# Mean nearest-neighbour distance and energy above the bulk of single layers that contain oxygen

Below, 10 single layers that contain oxygen are listed together with their mean nearest-neighbour distance and energy above the bulk. All values were computed in UPET with PET-OMAD-S+D3(BJ).

| crystal | mean nearest-neighbour distance (Å) | energy above the bulk (J/m²) |
|---|---|---|
| AlClO | 2.01 | 0.30 |
| ZrMoTeO8 | 1.83 | 0.50 |
| AgNO2 | 1.46 | 0.54 |
| WMoO4 | 2.02 | 0.55 |
| LaIO | 2.73 | 0.52 |
| Bi2S2O | 2.47 | 0.92 |
| Si3As2O9 | 1.65 | 0.62 |
| CdMoTeO6 | 1.88 | 0.74 |
| V2O5 | 1.69 | 0.47 |
| WO2 | 2.03 | 0.59 |

With 0.92 J/m², Bi2S2O has the highest energy above the bulk of all entries, whereas the energy above the bulk of AlClO, 0.30 J/m², is the lowest. Energy above the bulk and mean nearest-neighbour distance do not appear to be related in any clear way here. For AgNO2 and WMoO4, the energy above the bulk is almost the same (0.54 J/m² versus 0.55 J/m²), whereas the mean nearest-neighbour distance differs clearly (1.46 Å versus 2.02 Å).